Crystals of two elements: band gaps

FLEUR calculations at the LDA (VWN) level were carried out for 10 crystals of two elements, and the resulting band gaps are tabulated below. Structural relaxation was carried out in advance with PBE+D3(BJ). Unlike the other values, the mean atomic mass follows from the chemical formula.

| crystal | structure | mean atomic mass (u) | band gap (eV) |
|---|---|---|---|
| Bi2Te3 | R-3m | 160.15 | 0.2 |
| HgI2 | P4_2/nmc | 151.46 | 0.9 |
| HfTe2 | CdI2 type | 144.56 | 0.0 |
| InSe | rock salt | 96.90 | 0.0 |
| RuSe2 | Pa-3 | 86.34 | 0.2 |
| HfS2 | P6_3/mmc | 80.87 | 0.0 |
| CaBr2 | rutile | 66.63 | 4.2 |
| BeBr2 | Ibam | 56.27 | 4.9 |
| ZrS2 | P6_3/mmc | 51.78 | 0.0 |
| GeS2 | P4_2/nmc | 45.58 | 0.8 |

No systematic connection is found between the mean atomic mass and the band gap of the crystals listed.